Calculated net spin moment per atom and density of states near the Fermi level of films with (0001) faces

This table holds calculated net spin moment per atom and density of states near the Fermi level for 10 films with (0001) faces. The calculations used LDA and were run in FLEUR MaX-R8.1. The geometries used here come from a prior PBE relaxation.

| crystal | crystal structure | film | net moment per atom (μB) | DOS within 0.2 eV of the Fermi level (states/eV per atom) |
|---|---|---|---|---|
| GaRu3(0001) | P6_3/mmc | 4.4 Å | 0.000 | 1.2 |
| Ni(0001) | hcp | 4.1 Å | 0.657 | 2.1 |
| Co2Ru(0001) | CdI2 type | 18.7 Å | 0.901 | 1.6 |
| Mg2MnAu(0001) | – | 8 Å, Mn at the surface | 1.048 | 0.5 |
| Co2Cu(0001) | – | 12 Å, Cu at the surface | 1.049 | 0.8 |
| Co2Ir(0001) | – | 12 Å, Ir at the surface | 1.127 | 1.2 |
| Co2Rh(0001) | – | 12 Å, Rh at the surface | 1.188 | 1.2 |
| Co(0001) | – | 12 Å, Co at the surface | 1.621 | 0.9 |
| FeCo2(0001) | CdI2 type | 18.5 Å | 1.853 | 1.4 |
| Mn3Sn(0001) | P6_3/mmc | 4.3 Å | 2.358 | 1.6 |

For these crystals, the density of states near the Fermi level and the net spin moment per atom appear unrelated. For Mn3Sn(0001) the net spin moment per atom is 2.358 μB, the largest value here. For GaRu3(0001) it is 0.000 μB, the smallest value.